Below are 14 films that contain silicon. Their electron affinity and surface energy come from r2SCAN calculations run in the unnamed plane-wave code.

| crystal | crystal structure | film | electron affinity (eV) | surface energy (J/m²) |
|---|---|---|---|---|
| Si2GeC(11-20) | P3m1 | 3.5 Å | 4.4 | 0.41 |
| Cd2SiSnP4(100) | I-4 | 14.4 Å | 3.9 | 0.90 |
| ThHfSi2O8(100) | I-4m2 | 6.9 Å | 2.7 | 0.91 |
| SiO2(001) | rutile | 12.1 Å | 3.6 | 2.92 |
| SnSiO4(110) | C222_1 | 10.2 Å | 5.5 | 0.55 |
| CdSiN2(010) | Pna2_1 | 16.7 Å | 3.9 | 1.92 |
| CdSiBi2(110) | I-42d | 6.9 Å | 4.4 | 0.37 |
| WSiO4(110) | I4_1md | 6.5 Å | 4.3 | 1.13 |
| Al2SiGeO7(010) | Cm | 7.8 Å | 4.0 | 1.82 |
| AlSiP3(001) | Pnma | 12.1 Å | 4.7 | 0.75 |
| CdSiP2(110) | I-42d | 18.0 Å | 4.3 | 0.81 |
| Si2N2O(110) | Cmc2_1 | 4.7 Å | 3.0 | 1.99 |
| Si3GeSnC3(11-20) | P3m1 | 8.3 Å | 4.3 | 0.92 |
| Si3Ge2SnC2(11-20) | P3m1 | 7.2 Å | 4.5 | 0.88 |

The surface energy and the electron affinity tend to run against each other. A higher surface energy usually comes with a smaller electron affinity. CdSiN2(010) and ThHfSi2O8(100) go the other way. Although the surface energy of CdSiN2(010) is higher (1.92 J/m² versus 0.91 J/m²), its electron affinity of 3.9 eV is larger than the 2.7 eV found for ThHfSi2O8(100). Averaged over the 4 crystals that contain tin, the electron affinity is 4.5 eV. Over the rest it is 3.9 eV. The electron affinity is largest for SnSiO4(110) (5.5 eV) and smallest for ThHfSi2O8(100) (2.7 eV).